**The mean nearest-neighbour distance and minimum direct gap of single layers that contain selenium**

This table collects calculated values of mean nearest-neighbour distance and minimum direct gap for 13 single layers that contain selenium. The calculations used LDA as implemented in CP2K 2026.2.

```
crystal,mean nearest-neighbour distance (Å),minimum direct gap (eV)
GeSn3Se4,2.70,1.113
Al4TeSeS2,2.36,1.392
Sb4Se3S3,2.58,1.057
SnBiSbSe4,2.85,0.797
GaSbTeSe2,2.74,0.822
Mo2TeSe3,2.54,1.426
InSbSe3,2.74,1.230
Sc3BiTe4Se2,2.79,0.564
GaIn3Se4,2.55,1.726
GeBi2Te2Se2,2.88,0.457
GaInSeS,2.47,2.036
GaBiTe2Se,2.60,0.902
Mo3SeS5,2.40,1.835
```

Crystals with a larger mean nearest-neighbour distance tend to have a smaller minimum direct gap. Compare InSbSe3 with GaBiTe2Se. The mean nearest-neighbour distance is 2.74 Å for InSbSe3 and 2.60 Å for GaBiTe2Se. The minimum direct gap, however, is 1.230 eV for InSbSe3 and 0.902 eV for GaBiTe2Se, so it is larger for InSbSe3. Among these crystals, GeBi2Te2Se2 reaches the largest mean nearest-neighbour distance. The crystal with the smallest mean nearest-neighbour distance is Al4TeSeS2.